**Effective electron mass and density of crystals that contain tantalum**

SIESTA calculations with LDA gave the effective electron mass and density of the 9 crystals that contain tantalum tabulated below.

| crystal | structure | electron mass (mₑ) | density (g/cm³) |
|---|---|---|---|
| Sr2TaBiO6 | Pmm2 | 2.22 | 6.81 |
| Li2TaNbO6 | R3 | 1.12 | 6.25 |
| ScTaNbAlO8 | Cm | 1.11 | 5.28 |
| Ca2TaBiO6 | I4/m | 0.63 | 6.90 |
| TaBiC2 | R3m | 0.58 | 9.35 |
| Rb3TaNb2O9 | Cm | 0.50 | 6.62 |
| CaTaNO2 | P4mm | 0.50 | 7.03 |
| Li2TaNbO6 | P4/mmm | 0.38 | 5.36 |
| K2TaNbO6 | Fm-3m | 0.36 | 6.03 |

The density shows no clear dependence on the effective electron mass in these data. The 5 crystals that contain niobium have a mean density of 5.91 g/cm³, the others one of 7.52 g/cm³. Of these crystals, TaBiC2 has the highest density, at 9.35 g/cm³, and ScTaNbAlO8 the lowest density, at 5.28 g/cm³.

Volumes from LDA are usually slightly smaller than measured ones, which makes the densities slightly too high.